**Crystals of space group P-4m2: density and band gap**

The table below gives the density and band gap of 7 crystals of space group P-4m2, calculated with r2SCAN in GPAW.

```
crystal     density (g/cm³)  band gap (eV)
LuTaO4               10.410           2.54
WSiC2                 8.286           0.00
HfSiC2                7.297           0.00
Mg3CdCu8              6.760           0.00
In3BP2N2              5.518           0.00
GeC3                  5.233           1.61
Al2GaInSb4            4.939           0.83
```

Sorting the table by density does not put the band gap in any recognisable order. The highest density in the table belongs to LuTaO4, at 10.410 g/cm³, and the lowest to Al2GaInSb4, at 4.939 g/cm³.